**Crystals that contain copper, calculated net spin moment per atom and degree of spin polarisation near the Fermi level**

Listed are 12 crystals that contain copper with their net spin moment per atom and degree of spin polarisation near the Fermi level, as calculated with PBEsol in VASP. The calculations use structures relaxed with PBE. The mean atomic mass is derived from the formula rather than computed.

```
crystal     structure  mean atomic mass (u)  net moment per atom (μB)  degree of spin polarisation (%)
Mn2CoCuSb2        R3m                  79.3                     1.333                            96.90
CrAlCuSb         P2_1                  66.1                     0.425                            11.79
Co3Cu5          P-6m2                  61.8                     0.616                            74.82
Co2Cu3           R-3m                  61.7                     0.628                            62.63
CoNiCu2          Pmm2                  61.2                     0.484                            54.92
Co3NiCu2         C2/m                  60.4                     0.899                            75.41
CoNiCu           Imm2                  60.4                     0.760                            73.85
MnNi4Cu3       I4/mmm                  60.0                     0.582                            23.21
TiCoCu2          Pmmm                  58.5                     0.091                            21.24
CoCu3N            R3m                  52.7                     0.106                            16.03
MnAlCoCu         P4mm                  51.1                     1.129                             3.88
MnAl2Cu        P4/mmm                  43.1                     0.550                             1.91
```

Where the mean atomic mass is higher, the degree of spin polarisation near the Fermi level is mostly higher as well. CrAlCuSb departs from this. Its mean atomic mass is higher than that of Co3NiCu2 (66.1 u against 60.4 u), yet its degree of spin polarisation near the Fermi level is lower (11.79 % against 75.41 %). Averaged over the 3 crystals that contain aluminium, the degree of spin polarisation near the Fermi level is 5.86 %. For the rest it is 55.45 %.